**Crystals of space group P3m1 that contain carbon: elastic constant C13 and elastic constant C33**

The elastic constant C13 and elastic constant C33 given here for 7 crystals of space group P3m1 that contain carbon are calculated values, obtained with PBE in the unnamed code.

| crystal | C13 (GPa) | C33 (GPa) |
|---|---|---|
| Si2Ge2PbC | 24 | 85.26 |
| Ge2Sn3C | 29 | 122.19 |
| Si2Ge2SnC | 56 | 160.41 |
| Si3Ge2SnC2 | 39 | 243.39 |
| HfSiC2 | 99 | 334.79 |
| SiPbC2 | 47 | 343.08 |
| ZrNbCN | 129 | 545.08 |

In most cases, the elastic constant C33 is higher where the elastic constant C13 is higher. One departure is seen for Si2Ge2SnC, whose elastic constant C13 of 56 GPa is higher than the 39 GPa of Si3Ge2SnC2, while its elastic constant C33 of 160.41 GPa is lower than the 243.39 GPa of Si3Ge2SnC2. Averaged over the 4 crystals that contain germanium, the elastic constant C33 is 152.81 GPa, compared with 407.65 GPa for the rest of the table.